**Calculated Poisson's ratio, band gap and Young's modulus of crystals that contain zirconium**

You'll find 7 crystals that contain zirconium listed below together with their Poisson's ratio, band gap and Young's modulus, each calculated with RPBE using SIESTA.

| crystal | structure | Poisson's ratio | band gap (eV) | Young's modulus (GPa) |
|---|---|---|---|---|
| ZrTa | Cmmm | 0.3871 | 0.000 | 90.0 |
| ZrO2 | I4_1/amd | 0.3887 | 3.767 | 106.0 |
| ZrW | Cmmm | 0.3693 | 0.000 | 132.2 |
| ZrGeO3 | cubic perovskite | 0.3047 | 1.333 | 183.8 |
| ZrSnO3 | cubic perovskite | 0.2903 | 1.825 | 185.2 |
| SrZrO3 | cubic perovskite | 0.2447 | 3.211 | 218.3 |
| ZrO2 | P4_2/mnm | 0.2909 | 3.422 | 235.2 |

The Young's modulus ranges from 90.0 GPa for ZrTa up to 235.2 GPa for ZrO2 (P4_2/mnm). On the whole, crystals with a higher Poisson's ratio have a lower Young's modulus, though not without exceptions. The trend breaks down for ZrO2 (I4_1/amd) and ZrTa. Although ZrO2 (I4_1/amd) has the higher Poisson's ratio of the two (0.3887 and 0.3871), its Young's modulus is higher than that of ZrTa (106.0 GPa and 90.0 GPa).